## Results for crystals that contain gallium: mean nearest-neighbour distance and formation energy

We calculated the mean nearest-neighbour distance and formation energy of 17 crystals that contain gallium with PET-MAD-S 1.6, using UPET, and collected the results in this table. The mean atomic mass isn't a calculated result. It follows directly from the formula.

```
crystal             mean atomic mass (u)  mean nearest-neighbour distance (Å)  formation energy (eV/atom)
Ga2SbF (R-3m)                       70.1                                 2.72                      -0.581
Nb3Ga (Pm-3n)                       87.1                                 2.67                      -0.248
La2Ga4Pd3Ir (P4mm)                 106.8                                 2.66                      -0.881
AlGa2Sb3 (Imm2)                     88.6                                 2.66                      -0.242
V2Ga (I4/mmm)                       57.2                                 2.58                      -0.227
Ga5Sb2As3 (Cm)                      81.7                                 2.50                      -0.342
LuGaAsP (Pmm2)                      87.6                                 2.49                      -0.690
Al2Ga2InAs5 (R3m)                   68.3                                 2.47                      -0.483
AgGaS2 (Amm2)                       60.4                                 2.43                      -0.302
GaCuTeS (Amm2)                      73.2                                 2.38                      -0.424
Y3Ga2InN6 (Cm)                      50.4                                 2.19                      -1.013
GaBAs2 (R3m)                        57.6                                 2.18                      -0.071
Sc2Ga2InN5 (Immm)                   41.4                                 2.15                      -0.897
Al2Ga4Sb3N3 (Cm)                    61.7                                 2.12                      -0.217
AlGa5In2N8 (P3m1)                   44.8                                 1.96                      -0.593
Al2Ga3InN6 (P31m)                   38.5                                 1.93                      -0.900
Al5GaN6 (Cm)                        24.1                                 1.89                      -1.486
```

At 2.72 Å, the mean nearest-neighbour distance of Ga2SbF is the largest mean nearest-neighbour distance here. The smallest mean nearest-neighbour distance is that of Al5GaN6, at 1.89 Å. In most cases, the crystals with a larger mean nearest-neighbour distance also show a higher mean atomic mass. V2Ga doesn't follow this tendency: its mean nearest-neighbour distance is larger than that of GaCuTeS (2.58 Å against 2.38 Å), yet its mean atomic mass is lower (57.2 u against 73.2 u).